Here we have calculated the formation energy and lattice parameter a for 7 crystals of space group Imma, using HSE06 as the method and the unnamed code as the program, and collected the results in a table. We should keep in mind that the mean atomic mass is fixed by the formula and is therefore not a calculated result.

| crystal | formation energy (eV/atom) | mean atomic mass (u) | a (Å) |
|---|---|---|---|
| InRuPb | 0.13 | 141.0 | 6.240 |
| VIr2W | -0.43 | 154.8 | 5.550 |
| Y2Cu2SeSO2 | -2.19 | 56.0 | 5.435 |
| NbCrMo | 0.42 | 80.3 | 4.952 |
| WMoN | -0.17 | 97.9 | 4.164 |
| TiMoN | -0.85 | 52.6 | 4.136 |
| VMoN | -0.64 | 53.6 | 4.062 |

The mean atomic mass and the lattice parameter a generally go up together here: where the mean atomic mass is higher, the lattice parameter a is usually larger too. Not every pair follows the trend, however. WMoN has a higher mean atomic mass than Y2Cu2SeSO2, with 97.9 u compared with 56.0 u, but its lattice parameter a of 4.164 Å is smaller than the 5.435 Å of Y2Cu2SeSO2. The mean lattice parameter a is 4.121 Å for the 3 crystals that contain nitrogen and 5.544 Å for the crystals that remain.